For 6 sheets that contain tellurium, the ionisation energy, electron affinity and minimum direct gap were calculated with HSE06+D3(BJ) using VASP. The values are given below. The crystal structures had been relaxed beforehand with PBE+D3(BJ), a different method from the one used here.

| crystal | form | ionisation energy (eV) | electron affinity (eV) | minimum direct gap (eV) |
|---|---|---|---|---|
| Bi2Te3 | 3 layers | 5.149 | 4.388 | 0.8 |
| Sb2Te3 | 3 layers | 4.757 | 4.349 | 0.4 |
| Bi3SbTe6 | 2 layers | 5.122 | 4.337 | 0.8 |
| BiSb3Te6 | 2 layers | 4.906 | 4.246 | 0.7 |
| Sb2Te2Se | single layer | 5.123 | 4.137 | 1.3 |
| InTe | 3 layers | 5.117 | 3.822 | 1.4 |

Of all entries, Bi2Te3 has the largest electron affinity, at 4.388 eV, while InTe has the smallest electron affinity, at 3.822 eV. Electron affinity and minimum direct gap run roughly against each other: the crystals with a larger electron affinity mostly have a smaller minimum direct gap. An exception is found for Bi2Te3 and BiSb3Te6: Bi2Te3 has the larger electron affinity of the two (4.388 eV against 4.246 eV), yet its minimum direct gap is larger (0.8 eV against 0.7 eV). When only the 3 crystals that contain bismuth are considered, the mean electron affinity is 4.324 eV. The rest average 4.103 eV.